## Volume per atom and density of crystals of two elements

Below are volume per atom and density of 10 crystals of two elements. None of the values is measured. They were computed in VASP 6.6.1 with PBE. Unlike the other columns, the mean atomic mass is taken from the formula.

| crystal | structure | mean atomic mass (u) | volume per atom (Å³) | density (g/cm³) |
|---|---|---|---|---|
| Mg3Mn | Cu3Au type | 32.0 | 17.8 | 2.98 |
| NbW | WC type | 138.4 | 17.5 | 13.13 |
| Al3Pt | Fm-3m | 69.0 | 15.5 | 7.39 |
| Ca3Co | Cu3Au type | 44.8 | 27.9 | 2.67 |
| Be2S3 | C2 | 22.8 | 16.0 | 2.37 |
| Na16Cu | Amm2 | 25.4 | 35.6 | 1.18 |
| CdSe4 | I4/mmm | 85.7 | 27.9 | 5.10 |
| Al6O | P3m1 | 25.4 | 14.9 | 2.83 |
| GaSb3 | P4/mmm | 108.8 | 26.2 | 6.89 |
| ZrB2 | Pmmm | 37.6 | 15.0 | 4.17 |

The mean atomic mass and the density tend to rise together. Crystals with a higher mean atomic mass mostly have a higher density. Not every pair fits. For Ca3Co, the mean atomic mass is 44.8 u, higher than the 32.0 u of Mg3Mn. Its density of 2.67 g/cm³ is lower than the 2.98 g/cm³ of Mg3Mn.

Ca3Co is less dense than Mg3Mn. This holds despite its heavier atoms. The volume per atom of Ca3Co is 27.9 Å³. For Mg3Mn it is 17.8 Å³. Since density is mean atomic mass divided by volume per atom, this explains the result. For density, NbW leads with 13.13 g/cm³. Na16Cu comes last with 1.18 g/cm³.